# Table of calculated maximum atomic spin moment, band gap and density: crystals that contain oxygen

The table lists the maximum atomic spin moment, band gap and density of 6 crystals that contain oxygen, calculated with MS-PBEl in VASP.

```json
[
  {"crystal": "MgVO2 (C2/m)", "max. spin moment of an atom (μB)": 2.493, "band gap (eV)": 1.18, "density (g/cm³)": 4.54},
  {"crystal": "MoO2 (P4_2/mnm)", "max. spin moment of an atom (μB)": 1.864, "band gap (eV)": 0.00, "density (g/cm³)": 6.10},
  {"crystal": "Ba2WMoO6 (Fm-3m)", "max. spin moment of an atom (μB)": 1.858, "band gap (eV)": 0.00, "density (g/cm³)": 7.89},
  {"crystal": "SrMnTeO6 (P312)", "max. spin moment of an atom (μB)": 2.754, "band gap (eV)": 2.04, "density (g/cm³)": 4.86},
  {"crystal": "BaFe2SnO6 (P4/mmm)", "max. spin moment of an atom (μB)": 3.203, "band gap (eV)": 0.00, "density (g/cm³)": 6.49},
  {"crystal": "SrReTeO6 (P312)", "max. spin moment of an atom (μB)": 0.935, "band gap (eV)": 0.00, "density (g/cm³)": 5.99}
]
```

A larger band gap tends to go with a lower density in this table. SrMnTeO6 departs from this tendency: its band gap is larger than that of MgVO2 (2.04 eV against 1.18 eV), yet its density is higher (4.86 g/cm³ against 4.54 g/cm³). The highest density belongs to Ba2WMoO6 (7.89 g/cm³), the lowest to MgVO2 (4.54 g/cm³).